Below are 12 crystals that contain nitrogen with their density and minimum optical phonon frequency, all calculated with PBEsol using VASP.

```
crystal            density (g/cm³)  min. optical phonon at Γ (cm⁻¹)
LuScInN3 (I4mm)               8.44                            102.4
Li3N (ReO3 type)              1.01                            251.1
Al2InAs2N (I-4m2)             4.85                             53.4
YSc2Ga3N6 (C2/m)              5.80                           -186.1
ScIn2BN4 (P3m1)               5.46                           -332.6
ScIn3N4 (P3m1)                6.10                             65.2
Al3NiN (Pm-3m)                4.36                             78.4
YScIn2N4 (C2/m)               6.88                            118.7
Ti4BN3 (Pm-3m)                5.24                            273.0
Hf2CN (R-3m)                 13.49                            128.4
TaNb2CN2 (Amm2)              10.39                            185.6
TiCrN (P3m1)                  5.95                            232.7
```

Here the density does not follow the minimum optical phonon frequency in any clear pattern. Hf2CN has the highest density in the table, 13.49 g/cm³. Li3N has the lowest density, 1.01 g/cm³. A negative sign on a phonon frequency in the table marks it as imaginary. Such a frequency tells us the structure is unstable in this form. These results say nothing about whether each crystal can be made. Some exist only on paper.